Computed band gaps for crystals of space group Pm that contain nitrogen

Calculations with SCAN, performed in VASP, provide the band gaps of the 16 crystals of space group Pm that contain nitrogen shown below. Before these calculations, all structures had been relaxed using PBEsol. No calculation is involved in the mean atomic mass, which is obtained from the formula of each crystal.

```json
[
  {"crystal": "TaNbVC2N", "band gap (eV)": 0.000, "mean atomic mass (u)": 60.47},
  {"crystal": "K2S3N2O3", "band gap (eV)": 1.323, "mean atomic mass (u)": 25.04},
  {"crystal": "AlGa5As3N3", "band gap (eV)": 0.000, "mean atomic mass (u)": 53.53},
  {"crystal": "HfSi4GeN8", "band gap (eV)": 3.256, "mean atomic mass (u)": 33.97},
  {"crystal": "Y2GaAsN4", "band gap (eV)": 0.746, "mean atomic mass (u)": 47.31},
  {"crystal": "Hf2GeN4", "band gap (eV)": 1.573, "mean atomic mass (u)": 69.38},
  {"crystal": "GaB2AsN4", "band gap (eV)": 0.000, "mean atomic mass (u)": 27.79},
  {"crystal": "Al2GaAsN4", "band gap (eV)": 0.297, "mean atomic mass (u)": 31.83},
  {"crystal": "Al2Ga4P3N3", "band gap (eV)": 0.000, "mean atomic mass (u)": 38.98},
  {"crystal": "Ta3Al3N8", "band gap (eV)": 2.356, "mean atomic mass (u)": 52.56},
  {"crystal": "HfGeSn4N8", "band gap (eV)": 0.732, "mean atomic mass (u)": 59.86},
  {"crystal": "Al2Ga2SbN3", "band gap (eV)": 0.000, "mean atomic mass (u)": 44.65},
  {"crystal": "AlGa3P2N2", "band gap (eV)": 0.000, "mean atomic mass (u)": 40.76},
  {"crystal": "Al2B2PN3", "band gap (eV)": 0.000, "mean atomic mass (u)": 18.57},
  {"crystal": "Rb2S3N2O3", "band gap (eV)": 1.361, "mean atomic mass (u)": 34.31},
  {"crystal": "Cs2S3N2O3", "band gap (eV)": 1.287, "mean atomic mass (u)": 43.80}
]
```

For the crystals listed, the mean atomic mass varies without any clear dependence on the band gap. Averaged over the 3 crystals that contain germanium, the band gap is 1.854 eV. The remaining crystals give a mean of 0.567 eV. For the series K2S3N2O3 1.323 eV, Rb2S3N2O3 1.361 eV, Cs2S3N2O3 1.287 eV, whose members differ only in one element taken from successive periods of the same group, the band gap changes irregularly from step to step. Calculations of this kind do not show whether all of these crystals can be made, and some of them exist only on paper.